Crystals of three elements: band gaps

Calculations with rSCAN in GPAW 26.7.0 provide the band gaps of the 11 crystals of three elements gathered in the table below. The crystal structures used here had been relaxed beforehand with PBE. The column of mean atomic masses is derived from the formulae and does not depend on the calculations.

```
crystal,band gap (eV),mean atomic mass (u)
GaAuTe2 (I4/mcm),0.000,130.5
Cs2SnI6 (Fm-3m),0.468,127.3
ZrTa2Si6 (C222),0.000,69.1
Ga3AlAs4 (P3m1),0.853,67.0
TiVGe4 (F222),0.000,64.9
CaZn2Ga2 (P4/nmm),0.000,62.1
Ga2InP3 (P3m1),1.199,57.9
Al2SbP (F-43m),0.654,51.7
SnSiO4 (P2_1),3.122,35.1
ZnSiO3 (C2/m),3.261,28.3
Li3PO4 (Pmn2_1),6.530,14.5
```

Among the 3 crystals that contain oxygen, the band gap is 4.304 eV on average, while the remaining crystals give a mean of 0.397 eV. The band gap and the mean atomic mass tend to run in opposite directions: where the band gap is larger, the mean atomic mass is mostly lower. The tendency does not hold everywhere. Compared with TiVGe4, Cs2SnI6 has the larger band gap (0.468 eV against 0.000 eV) but a mean atomic mass that is higher, 127.3 u against 64.9 u. Another departure occurs between Ga3AlAs4 and CaZn2Ga2. Here Ga3AlAs4 combines the larger band gap, 0.853 eV as against 0.000 eV, with a mean atomic mass of 67.0 u that is higher than that of CaZn2Ga2 (62.1 u).